## Data for films with (10-10) faces: surface energy and mean nearest-neighbour distance

I used UPET with PET-OMat-S to calculate the surface energy and mean nearest-neighbour distance of 10 films with (10-10) faces. The table collects the results.

| crystal | crystal structure | film | surface energy (J/m²) | mean nearest-neighbour distance (Å) |
|---|---|---|---|---|
| LuF3(10-10) | P-3m1 | 13.2 Å | 0.329 | 2.160 |
| ZrHf2C3(10-10) | P-3m1 | 8.6 Å | 3.558 | 2.189 |
| ZnS(10-10) | wurtzite | 9.8 Å | 0.378 | 2.298 |
| ZnSe(10-10) | wurtzite | 3.5 Å | 0.217 | 2.404 |
| NiPd(10-10) | R-3m | 3.8 Å | 1.692 | 2.481 |
| HfGaCo(10-10) | P-62m | 11.9 Å | 1.958 | 2.525 |
| FePd(10-10) | NiAs type | 4.6 Å | 1.522 | 2.535 |
| HfOs2(10-10) | P6_3/mmc | 13.5 Å | 2.597 | 2.672 |
| AuSn(10-10) | NiAs type | 15.0 Å | 0.540 | 2.822 |
| LuAl3(10-10) | P6_3/mmc | 10.5 Å | 1.080 | 2.829 |

In this table the largest mean nearest-neighbour distance belongs to LuAl3(10-10), with 2.829 Å, and the smallest mean nearest-neighbour distance to LuF3(10-10), with 2.160 Å. In these data the mean nearest-neighbour distance shows no clear dependence on the surface energy.